Calculated mean nearest-neighbour distance and work function of films that contain germanium

For 8 films that contain germanium, the mean nearest-neighbour distance and work function given below were calculated with PBEsol, using VASP 6.6.1.

| crystal | crystal structure | film | mean nearest-neighbour distance (Å) | work function (eV) |
|---|---|---|---|---|
| YTiGe(100) | P4/nmm | 4.0 Å | 2.684 | 3.2 |
| NiPdGe2(100) | Pmn2_1 | 7.0 Å | 2.366 | 4.6 |
| AlAu2Ge3(311) | – | 8 Å, Al at the surface | 2.582 | 4.4 |
| TiSiGe(100) | Fdd2 | 3.7 Å | 2.486 | 4.0 |
| NiPdGe(100) | Pmn2_1 | 7.8 Å | 2.406 | 4.9 |
| LaGaGe(11-20) | – | 8 Å, Ge at the surface | 2.738 | 3.9 |
| Pa3Ge2C4(001) | – | 9 Å, Ge at the surface | 1.986 | 4.9 |
| TaSiGe(001) | – | 8 Å, Ge at the surface | 2.654 | 4.2 |

The mean nearest-neighbour distance is largest for LaGaGe(11-20), at 2.738 Å, and smallest for Pa3Ge2C4(001), at 1.986 Å. Where the mean nearest-neighbour distance is larger, the work function is mostly smaller. Although AlAu2Ge3(311) has a larger mean nearest-neighbour distance than TiSiGe(100) (2.582 Å and 2.486 Å), its work function of 4.4 eV is larger than the 4.0 eV of TiSiGe(100). The mean nearest-neighbour distance of YTiGe(100) (2.684 Å) is close to that of TaSiGe(001) (2.654 Å). Their work function, however, differs clearly, at 3.2 eV and 4.2 eV.